# Calculated band gaps for crystals of space group Imm2

Here we look at 8 crystals of space group Imm2. The table shows their band gaps. We calculated these values with LDA, using SIESTA 5.4.2. The crystal structures were relaxed before these calculations. This was done with another method, PBEsol. The average atomic mass is given for reference. It follows from the formula of each crystal.

```
crystal    mean atomic mass (u)  band gap (eV)
B3P2N                     18.06            0.7
SiGeO4                    27.45            2.6
TiNbO4                    34.13            0.0
TiTaNbC3                  59.63            0.0
CoNiCu2                   61.18            0.0
Co3Pd                     70.80            0.0
Al2GaSb3                  81.49            0.9
AlGaInSb3                 96.13            0.2
```

Sorting the crystals by mean atomic mass does not sort them by band gap. No clear link between the two appears here.